This table records the calculated minimum direct gap, density, mean nearest-neighbour distance and effective hole mass for 6 crystals that contain carbon. All calculations were done with WC in SIESTA.

| crystal | structure | minimum direct gap (eV) | density (g/cm³) | mean nearest-neighbour distance (Å) | hole mass (mₑ) |
|---|---|---|---|---|---|
| ZnCO3 | R-3c | 4.747 | 4.48 | 1.46 | 1.7 |
| CaCO3 | R-3c | 4.977 | 2.73 | 1.51 | 2.4 |
| TiSiC2 | P3m1 | 1.063 | 3.55 | 1.93 | 0.3 |
| GeC | zinc blende | 3.743 | 5.78 | 1.99 | 0.3 |
| SnC | zinc blende | 0.852 | 6.62 | 2.20 | 0.2 |
| Mg2Ag2CS | P4mm | 0.338 | 4.84 | 2.25 | 0.3 |

The density ranged from 2.73 g/cm³ for CaCO3 to 6.62 g/cm³ for SnC, so these two crystals had the lowest and the highest density in the set. Crystals with a larger effective hole mass mostly had a lower density. ZnCO3 did not follow this tendency. Its effective hole mass was larger than that of TiSiC2 (1.7 mₑ against 0.3 mₑ), yet its density was higher, at 4.48 g/cm³ against 3.55 g/cm³.